# Results for crystals that contain potassium: net spin moment per atom and formation energy

The table below lists the net spin moment per atom and formation energy of 10 crystals that contain potassium, which I calculated with PBE+U in VASP. The mean atomic mass did not need a calculation and simply followed from the chemical formula. Some of these crystals exist only on paper, and calculations like these did not tell whether all of them can be made.

| crystal | net moment per atom (μB) | formation energy (eV/atom) | mean atomic mass (u) |
|---|---|---|---|
| K2NaVO3 (P4_2/mnm) | 0.0 | -1.803 | 28.59 |
| Cs4K2Fe2O5 (P4_2/mnm) | 0.0 | -1.399 | 61.66 |
| K2Ti3VO9 (C2/m) | 0.1 | -3.061 | 27.78 |
| K4CoSi2O7 (P-1) | 0.2 | -2.461 | 27.39 |
| K2Ni3Si5O14 (P-1) | 0.2 | -2.588 | 25.78 |
| K2LiFe3F12 (C2/m) | 0.3 | -2.832 | 26.70 |
| KVTeO4 (P6_3) | 0.3 | -1.858 | 40.23 |
| KTa2MnO7 (Pmc2_1) | 0.4 | -2.824 | 51.63 |
| KMnAg2O3 (Pnma) | 0.6 | -1.044 | 51.11 |
| KMn6Cr2O16 (P-1) | 0.9 | -1.969 | 29.15 |

I could not see any clear link between the net spin moment per atom and the mean atomic mass in these results. The 3 crystals that contain manganese had a mean net spin moment per atom of 0.6 μB, against 0.2 μB for the rest.